# Data brief on crystals with the fluorite structure: band gaps

I ran HSE06 calculations in PySCF on 6 crystals with the fluorite structure, and the table below collects their band gaps. I used structures that had already been relaxed with PBEsol. The mean atomic mass needs no calculation. It is fixed by the formula.

| crystal | mean atomic mass (u) | band gap (eV) |
|---|---|---|
| CaF2 | 26.02 | 9.401 |
| SrF2 | 41.87 | 9.072 |
| SrCl2 | 52.84 | 6.599 |
| BaF2 | 58.44 | 8.743 |
| BaCl2 | 69.41 | 6.832 |
| PbF2 | 81.73 | 5.578 |

As a rule, the mean atomic mass is lower where the band gap is larger, with some exceptions. Compare BaF2 with SrCl2: BaF2 has the larger band gap (8.743 eV versus 6.599 eV), but a mean atomic mass (58.44 u) that is higher than that of SrCl2 (52.84 u). I find the largest band gap for CaF2 (9.401 eV) and the smallest for PbF2 (5.578 eV). The series CaF2 9.401 eV, SrF2 9.072 eV, BaF2 8.743 eV varies a single element down its group. The band gap falls throughout.